# Crystals of three elements: density and volume per atom

For 17 crystals of three elements, density and volume per atom were calculated with PET-MAD-S 1.6, using UPET 0.3.1. The results are collected below. Mean atomic masses are taken from the formulas, not from the calculations.

| crystal | density (g/cm³) | volume per atom (Å³) | mean atomic mass (u) |
|---|---|---|---|
| Lu3InN4 (Cmmm) | 11.12 | 12.992 | 86.97 |
| SrPt2As2 (P4/nmm) | 10.40 | 20.041 | 125.52 |
| Ru2Mo3N5 (P-6m2) | 8.97 | 10.366 | 56.00 |
| HfSiO4 (P-42_1m) | 7.46 | 10.032 | 45.10 |
| MgAlAg2 (Heusler) | 6.56 | 16.905 | 66.76 |
| CuGe2N3 (Cmc2_1) | 6.21 | 11.171 | 41.80 |
| VInO4 (I4_1/a) | 5.79 | 10.978 | 38.29 |
| Sn4Se3S (Pm-3m) | 5.77 | 26.780 | 92.98 |
| TiSnO4 (I-4m2) | 5.06 | 12.615 | 38.43 |
| VGaC2 (P6_3mc) | 4.99 | 12.036 | 36.17 |
| CsBiF6 (R-3) | 4.98 | 19.018 | 56.98 |
| Mg2Cd3Te5 (I-4m2) | 4.92 | 34.556 | 102.38 |
| KSn2I5 (I4/mcm) | 4.75 | 39.845 | 113.88 |
| ZnCd3S4 (Cm) | 4.63 | 23.802 | 66.36 |
| Cs4Sb3As3 (Cm) | 4.12 | 45.257 | 112.17 |
| Al10NiMo (P312) | 3.98 | 14.757 | 35.37 |
| KClO3 (P2_1/m) | 2.38 | 17.108 | 24.51 |

Cs4Sb3As3 and HfSiO4 mark the two ends of the range in volume per atom, with 45.257 Å³ and 10.032 Å³. For most crystals, the larger the volume per atom, the higher the mean atomic mass.

KClO3 and Ru2Mo3N5 go against this. KClO3 has the larger volume per atom (17.108 Å³ against 10.366 Å³), yet its mean atomic mass, 24.51 u, is lower than that of Ru2Mo3N5, 56.00 u. A further case is Al10NiMo against HfSiO4. Although Al10NiMo has the larger volume per atom (14.757 Å³ versus 10.032 Å³), its mean atomic mass is lower, at 35.37 u compared with 45.10 u for HfSiO4. A mean volume per atom of 11.510 Å³ holds for the 3 crystals that contain nitrogen. The rest average 21.695 Å³.